Volume per atom and band gap of crystals that contain thallium

This file holds volume per atom and band gap for 11 crystals that contain thallium. The values come from PW91 calculations run in GPAW. Mean atomic mass comes from the chemical formula, not from the calculations.

| crystal | structure | mean atomic mass (u) | volume per atom (Å³) | band gap (eV) |
|---|---|---|---|---|
| AlTlH4 | I4/mcm | 39.2 | 11.994 | 0.00 |
| InTlF6 | R-3 | 54.1 | 16.467 | 2.76 |
| TlF3 | R-3c | 65.3 | 17.109 | 1.85 |
| AlTlO2 | Fd-3m | 65.8 | 16.590 | 2.16 |
| TiTl2As2S6 | P-3 | 72.6 | 25.243 | 0.83 |
| Tl2SnAs2S6 | P-3 | 79.1 | 26.779 | 0.97 |
| HfTl2As2S6 | P-3 | 84.5 | 26.535 | 1.59 |
| LiTlGe | P6_3mc | 94.6 | 22.861 | 0.00 |
| TlBiS2 | R-3m | 119.4 | 27.630 | 0.41 |
| SrTl | CsCl type | 146.0 | 34.516 | 0.00 |
| TlI | CsCl type | 165.6 | 38.707 | 1.74 |

In most cases, the volume per atom is larger where the mean atomic mass is higher. This is a tendency, not a rule. One exception is LiTlGe. It has a higher mean atomic mass than Tl2SnAs2S6 (94.6 u against 79.1 u), but its volume per atom is smaller (22.861 Å³ against 26.779 Å³). TlI has the largest volume per atom in the table, 38.707 Å³. AlTlH4 has the smallest volume per atom, 11.994 Å³.

The calculations cannot tell whether each crystal can be made. Some of them are known only from calculations.